**Crystals that contain rhodium: volume per atom and formation energy**

The table below lists the volume per atom and formation energy of 6 crystals that contain rhodium. All values were calculated with mBEEF in VASP 6.6.1.

| crystal | structure | volume per atom (Å³) | formation energy (eV/atom) |
|---|---|---|---|
| ZrRhAs | half-Heusler | 18.32 | -1.1980 |
| HfRhAs | half-Heusler | 17.90 | -1.1291 |
| TiRhAs | half-Heusler | 16.44 | -1.0476 |
| Al4Ni3Rh | P4/mmm | 12.00 | -0.8889 |
| Ta2Al3Rh | P6_3/mmc | 14.93 | -0.6202 |
| Rh7W | Fm-3m | 13.65 | -0.1296 |

ZrRhAs has the largest volume per atom in the table (18.32 Å³), while the smallest volume per atom belongs to Al4Ni3Rh (12.00 Å³). As a rough trend, the formation energy is lower for crystals whose volume per atom is larger. An exception is Ta2Al3Rh: its volume per atom is larger than that of Al4Ni3Rh (14.93 Å³ against 12.00 Å³), yet its formation energy is higher (-0.6202 eV/atom against -0.8889 eV/atom).